**Mean nearest-neighbour distance and shear modulus for crystals of three elements**

For 13 crystals of three elements, the table gives the mean nearest-neighbour distance and shear modulus, as calculated with PET-OMAD-S in UPET. Unlike the other columns, the mean atomic mass is not a result of the calculations but of the formula.

| crystal | structure | mean nearest-neighbour distance (Å) | mean atomic mass (u) | shear modulus (GPa) |
|---|---|---|---|---|
| SiGe4Pb3 | P-43m | 2.55 | 118 | 16.7 |
| Zn2PdPt | Cmcm | 2.63 | 108 | 63.7 |
| AlAgTe2 | I-42d | 2.66 | 98 | 16.4 |
| Cu2AgSn | Pmn2_1 | 2.70 | 88 | 32.5 |
| Ta3NbC4 | Pmmm | 2.21 | 85 | 149.3 |
| LuTaO4 | C2/c | 1.96 | 70 | 63.8 |
| Mg5TeSe4 | Imm2 | 2.59 | 57 | 12.8 |
| Zr2TaB6 | R-3m | 2.02 | 48 | 203.4 |
| NbVN2 | Pmm2 | 2.11 | 43 | 208.4 |
| ZrMoO4 | P2_1 | 2.03 | 42 | 81.6 |
| Be2SeS | P-4m2 | 2.14 | 32 | 56.7 |
| Cr2MoO9 | Cmmm | 1.80 | 29 | 103.4 |
| Al2BP3 | P3m1 | 2.17 | 26 | 51.6 |

The shear modulus tends to be lower where the mean nearest-neighbour distance is larger. This does not hold for Cu2AgSn and Mg5TeSe4. The mean nearest-neighbour distance of Cu2AgSn, 2.70 Å, exceeds the 2.59 Å of Mg5TeSe4, but the shear modulus of Cu2AgSn is higher: 32.5 GPa against 12.8 GPa. Ta3NbC4 and LuTaO4 also depart from the tendency: the mean nearest-neighbour distance of Ta3NbC4, 2.21 Å, is larger than that of LuTaO4, 1.96 Å, but the shear modulus of Ta3NbC4, 149.3 GPa, is higher than that of LuTaO4, 63.8 GPa. The highest shear modulus belongs to NbVN2, at 208.4 GPa. The lowest belongs to Mg5TeSe4, at 12.8 GPa. For the 3 crystals that contain tantalum, the shear modulus averages 138.8 GPa. For the remaining crystals it averages 64.4 GPa.